## Crystals that contain zirconium: minimum optical phonon frequency and mean nearest-neighbour distance

The table below holds calculated values of minimum optical phonon frequency and mean nearest-neighbour distance for 9 crystals that contain zirconium. All of them come from SevenNet-0 runs in SevenNet.

```
crystal            min. optical phonon at Γ (cm⁻¹)  mean nearest-neighbour distance (Å)
ZrTaSiC (R3m)                                  129                               2.3573
ZrHf3O8 (P1)                                   112                               2.0886
ZrHfO4 (P-4m2)                                  35                               2.0801
ZrWN2 (P3m1)                                    34                               2.2223
BaSrZrSnO6 (Pmmm)                              -77                               2.2579
KSrZr2O6 (P4/mmm)                              -81                               2.2760
ZrTiGeO6 (P3m1)                               -104                               2.0501
ZrTiGe2O6 (I4mm)                              -181                               1.9681
BaZrAl2O6 (R32)                               -228                               2.0133
```

A larger mean nearest-neighbour distance tends to go with a higher minimum optical phonon frequency. Compare KSrZr2O6 with ZrHf3O8: KSrZr2O6 has the larger mean nearest-neighbour distance (2.2760 Å versus 2.0886 Å) but the lower minimum optical phonon frequency (-81 cm⁻¹ versus 112 cm⁻¹). Of all entries, ZrTaSiC reaches the largest mean nearest-neighbour distance (2.3573 Å), while ZrTiGe2O6 stays at the smallest (1.9681 Å).

By convention the table gives imaginary phonon frequencies as negative values. When one appears, we conclude that the structure is not stable in its present form.